For 10 crystals of three elements, the table gives the Poisson's ratio, transverse speed of sound and elastic constant C11. These values come from calculations with MACE-MPA-0, carried out in MACE.

```json
[
  {"crystal": "CaGeO3 (cubic perovskite)", "Poisson's ratio": 0.1990, "transverse speed of sound (km/s)": 4.9, "C11 (GPa)": 276.58},
  {"crystal": "NbVMo2 (P4/mmm)", "Poisson's ratio": 0.3793, "transverse speed of sound (km/s)": 2.7, "C11 (GPa)": 330.16},
  {"crystal": "LuZrHf2 (P-6m2)", "Poisson's ratio": 0.2791, "transverse speed of sound (km/s)": 2.0, "C11 (GPa)": 138.61},
  {"crystal": "ScInO3 (cubic perovskite)", "Poisson's ratio": 0.3232, "transverse speed of sound (km/s)": 3.1, "C11 (GPa)": 254.57},
  {"crystal": "Cs2PbCl6 (Fm-3m)", "Poisson's ratio": 0.2535, "transverse speed of sound (km/s)": 1.2, "C11 (GPa)": 16.80},
  {"crystal": "NiCu2Ag (P4/mmm)", "Poisson's ratio": 0.3345, "transverse speed of sound (km/s)": 2.3, "C11 (GPa)": 169.28},
  {"crystal": "KInS2 (I4/mcm)", "Poisson's ratio": 0.2546, "transverse speed of sound (km/s)": 2.0, "C11 (GPa)": 40.50},
  {"crystal": "MgCd4O5 (R3m)", "Poisson's ratio": 0.3949, "transverse speed of sound (km/s)": 1.9, "C11 (GPa)": 120.44},
  {"crystal": "AlCuRh (P3m1)", "Poisson's ratio": 0.3228, "transverse speed of sound (km/s)": 2.6, "C11 (GPa)": 208.40},
  {"crystal": "Al2RhMo (P4/mmm)", "Poisson's ratio": 0.2873, "transverse speed of sound (km/s)": 3.2, "C11 (GPa)": 277.03}
]
```

No crystal in the table exceeds CaGeO3 in transverse speed of sound, which reaches 4.9 km/s there, and none falls below Cs2PbCl6, at 1.2 km/s. There is a tendency here: where the elastic constant C11 is higher, the transverse speed of sound is mostly higher as well.

NbVMo2 does not fit this tendency: its elastic constant C11 is higher than that of CaGeO3 (330.16 GPa against 276.58 GPa), yet its transverse speed of sound is lower (2.7 km/s against 4.9 km/s). Compare CaGeO3 with Al2RhMo. The elastic constant C11 is almost equal (276.58 GPa against 277.03 GPa), while the transverse speed of sound is 4.9 km/s for the one and 3.2 km/s for the other. Averaged over the 3 crystals that contain oxygen, the transverse speed of sound comes to 3.3 km/s. For the remaining crystals the mean is 2.3 km/s.